## Table of maximum zone-centre phonon frequency without LO shift, minimum optical phonon frequency and lattice thermal conductivity at 300 K for crystals of three elements

I ran r2SCAN calculations in the unnamed code for 10 crystals of three elements, and the table collects their maximum zone-centre phonon frequency without LO shift, minimum optical phonon frequency and lattice thermal conductivity at 300 K.

```
crystal           max. phonon at Γ, no LO shift (cm⁻¹)  min. optical phonon at Γ (cm⁻¹)  lattice thermal conductivity at 300 K (W/(m K))
Al5InSb6 (P3m1)                                 328.62                             29.2                                            21.56
MgZn4Te5 (I-4m2)                                297.13                             38.6                                            12.67
Cd3Te2Se (Imm2)                                 176.42                             36.2                                             4.88
AlIn4P5 (R3m)                                   439.22                             41.6                                            33.04
Si3GeO8 (Pmmm)                                  945.65                            203.2                                            49.96
Ge3SnO8 (Immm)                                  855.23                            133.6                                            22.73
GaAl3N4 (R3m)                                   842.32                            131.5                                           132.70
Ga7As6P (R3m)                                   366.98                             37.4                                            33.07
RbInTe2 (I4/mcm)                                185.48                             48.5                                             1.16
Al5SbAs4 (Imm2)                                 368.34                             67.9                                            46.60
```

On the whole, maximum zone-centre phonon frequency without LO shift rises with lattice thermal conductivity at 300 K in this table, with some exceptions. One case against the trend: for Al5SbAs4 the lattice thermal conductivity at 300 K is 46.60 W/(m K) and the maximum zone-centre phonon frequency without LO shift is 368.34 cm⁻¹, for Ge3SnO8 the lattice thermal conductivity at 300 K is 22.73 W/(m K) and the maximum zone-centre phonon frequency without LO shift is 855.23 cm⁻¹. The higher lattice thermal conductivity at 300 K here comes with the lower maximum zone-centre phonon frequency without LO shift.